For 21 crystals that contain tellurium, the density and formation energy below were calculated with PBE in VASP.

```
crystal      structure  density (g/cm³)  formation energy (eV/atom)
TeSeO6          P2_1/c              5.5                      −0.452
NaLiTe2       P6_3/mmc              4.0                      −0.668
CsYCdTe3          Cmcm              5.1                      −1.105
CdSnTeSe        P4/mmm              6.4                      −0.354
Cd4Te3Se          R-3m              6.9                      −0.316
MgCdHg2Te3S       Amm2              5.9                      −0.419
Zn3CdTe2O2       P-4m2              6.0                      −0.683
Hg5TeS4          I-4m2              7.2                      −0.115
CsTe2O6           R-3m              5.5                      −1.198
Cu6TeSe5          P3m1              5.9                      −0.119
Cd6Te4SeS           Cm              5.4                      −0.492
Sr2CuTeO2       P4/mmm              5.5                      −1.750
MgCdTe2          I-42d              4.6                      −0.666
Cd8TeSe6S        F-43m              5.3                      −0.591
NaLaHf2Te6        Amm2              5.9                      −0.777
HgCdTe2          P-6m2              6.5                      −0.160
La2TeSO2          Aem2              6.0                      −2.534
Zn2Hg2TeS3        P3m1              6.1                      −0.337
Cd3SnTe4          Imma              6.8                      −0.292
Pb2Te2SeS         C2/m              6.2                      −0.029
SnPbTeS             Pm              6.2                      −0.356
```

The highest density belongs to Hg5TeS4, the lowest to NaLiTe2. Density and formation energy mostly rise together here.

La2TeSO2 runs against this: its density is higher than that of Cd8TeSe6S (6.0 g/cm³ against 5.3 g/cm³), but its formation energy is lower (−2.534 eV/atom against −0.591 eV/atom). Likewise, SnPbTeS has a higher density than Cu6TeSe5 (6.2 g/cm³ against 5.9 g/cm³), while its formation energy is lower: −0.356 eV/atom against −0.119 eV/atom. NaLaHf2Te6 and La2TeSO2 have nearly the same density (5.9 g/cm³ and 6.0 g/cm³) but clearly different formation energy: −0.777 eV/atom against −2.534 eV/atom. The density averages 6.5 g/cm³ over the 3 crystals that contain tin and 5.8 g/cm³ over all others.